### Minimum direct gaps across crystals of space group C2/m

The numbers in this table are calculated, not measured: minimum direct gaps for 14 crystals of space group C2/m, from HSE06 runs in the unnamed plane-wave code. All geometries had been relaxed with r2SCAN before this step. The mean atomic mass is not a calculated result. It follows directly from the formula.

| crystal | minimum direct gap (eV) | mean atomic mass (u) |
|---|---|---|
| Cd3Se2S | 0.801 | 87.87 |
| Cd4PbS5 | 2.451 | 81.71 |
| SiGeSn | 0.839 | 73.14 |
| LuNbO4 | 5.346 | 55.31 |
| SnO2 | 2.914 | 50.24 |
| LaNbO4 | 5.138 | 49.30 |
| NbInO4 | 5.377 | 45.29 |
| Na2Cu4S3 | 0.809 | 44.04 |
| Sr2Nb2O7 | 5.821 | 43.00 |
| YNbO4 | 5.437 | 40.97 |
| NbGaO4 | 5.409 | 37.77 |
| Ca2Nb2O7 | 5.806 | 34.36 |
| NbAlO4 | 5.366 | 30.65 |
| Mg2SiGeO6 | 5.651 | 24.53 |

In most cases the crystal with the larger minimum direct gap has the lower mean atomic mass. Compare LuNbO4 with Na2Cu4S3: minimum direct gap is 5.346 eV and 0.809 eV, mean atomic mass is 55.31 u and 44.04 u. So LuNbO4 has the larger minimum direct gap but the higher mean atomic mass. Swapping one element for the next one down its group doesn't change the minimum direct gap consistently: NbAlO4 5.366 eV, NbGaO4 5.409 eV, NbInO4 5.377 eV.